Results for single layers that contain selenium: ionisation energy, band gap, electron affinity and mean nearest-neighbour distance

Below are the ionisation energy, band gap, electron affinity and mean nearest-neighbour distance of 6 single layers that contain selenium. All values come from calculations with SCAN in GPAW.

```
crystal   ionisation energy (eV)  band gap (eV)  electron affinity (eV)  mean nearest-neighbour distance (Å)
SnSe2                        6.3           1.09                     5.2                                2.712
HfSe2                        5.9           0.97                     4.9                                2.664
InSe                         6.2           1.94                     4.3                                2.642
InCuSe2                      5.4           1.39                     4.0                                2.603
GaSe                         6.0           2.44                     3.6                                2.449
ZnAl2Se4                     4.9           1.59                     3.3                                2.390
```

- There is a general trend in the table. When the mean nearest-neighbour distance is larger, the ionisation energy is in most cases higher as well.
- An exception can be seen in HfSe2 and InSe. With a mean nearest-neighbour distance of 2.664 Å against 2.642 Å, HfSe2 has the larger mean nearest-neighbour distance, and still its ionisation energy is lower: 5.9 eV against 6.2 eV for InSe.
- Of the crystals in the table, SnSe2 has the highest ionisation energy (6.3 eV) and ZnAl2Se4 has the lowest ionisation energy (4.9 eV).